Table of minimum direct gaps for crystals that contain lithium

This table holds the minimum direct gaps of 9 crystals that contain lithium. The numbers come from PBEsol calculations run in PySCF. Before these calculations, the structures were relaxed with a different method, r2SCAN. Note the difference: the mean atomic mass is not computed. It is fixed by the formula.

| crystal | structure | minimum direct gap (eV) | mean atomic mass (u) |
|---|---|---|---|
| LiCl | rock salt | 6.2 | 21.20 |
| LiTaO3 | cubic perovskite | 3.2 | 47.18 |
| Li2MoGeO6 | R-3 | 2.5 | 27.85 |
| LiIrS2 | P-3m1 | 1.2 | 65.82 |
| LiBiO3 | R-3c | 0.7 | 52.78 |
| Li2S | antifluorite | 4.1 | 15.31 |
| LiSbS2 | P3m1 | 0.9 | 48.21 |
| Li2O | antifluorite | 5.4 | 9.96 |
| LiO | P6_3/mmc | 2.0 | 11.47 |

Crystals with a higher mean atomic mass tend to have a smaller minimum direct gap. Compare LiCl (mean atomic mass 21.20 u, minimum direct gap 6.2 eV) with LiO (mean atomic mass 11.47 u, minimum direct gap 2.0 eV). LiCl has the higher mean atomic mass, yet the larger minimum direct gap. LiBiO3 has the smallest minimum direct gap of all entries. LiCl has the largest minimum direct gap.